This entry records band gap and ionisation energy for 16 films that contain tin. None of the values are measured: each comes from an SCAN calculation in VASP. Before these calculations, all structures were relaxed with PBE.

| crystal | crystal structure | film | band gap (eV) | ionisation energy (eV) |
|---|---|---|---|---|
| TiSnO4(110) | I4_1md | 9.5 Å | 2.75 | 8.193 |
| SnSiO4(100) | P-42_1m | 9.1 Å | 2.29 | 7.773 |
| SnO2(0001) | P3_221 | 8.5 Å | 2.09 | 7.896 |
| SnPbSe2(100) | P4/nmm | 4.3 Å | 1.51 | 4.941 |
| PbSnS2(11-20) | R-3m | 8.4 Å | 1.31 | 4.727 |
| Sn2SeS(100) | Pmn2_1 | 8.2 Å | 1.14 | 5.265 |
| GeSnO4(010) | Cmmm | 10.0 Å | 1.12 | 7.534 |
| GeSnTeS(11-20) | R3m | 8.3 Å | 1.01 | 4.988 |
| Si2Sn(100) | C2/m | 12.3 Å, H-capped | 0.83 | 4.625 |
| Ge4SnTe4S(11-20) | R3m | 8.4 Å | 0.81 | 4.911 |
| GeSn2Te2Se(11-20) | P3m1 | 8.7 Å | 0.80 | 4.857 |
| GeSnN2(010) | Ima2 | 11.7 Å | 0.79 | 4.626 |
| BeSnAs2(11-20) | R3m | 8.0 Å | 0.50 | 5.107 |
| SnTe(001) | rock salt | 12.8 Å | 0.46 | 4.131 |
| Sn4PbTe5(110) | I4/mmm | 9.7 Å | 0.40 | 4.296 |
| SiGe2Sn(100) | C2/m | 20.5 Å, H-capped | 0.19 | 4.426 |

Of the crystals listed, TiSnO4(110) has the largest band gap, at 2.75 eV, whilst SiGe2Sn(100) has the smallest, at 0.19 eV. On the whole, crystals with a higher ionisation energy also have a larger band gap. The tendency is not without exceptions. It does not hold for BeSnAs2(11-20) against PbSnS2(11-20): ionisation energy 5.107 eV against 4.727 eV, but band gap 0.50 eV against 1.31 eV, so the band gap of BeSnAs2(11-20) is smaller.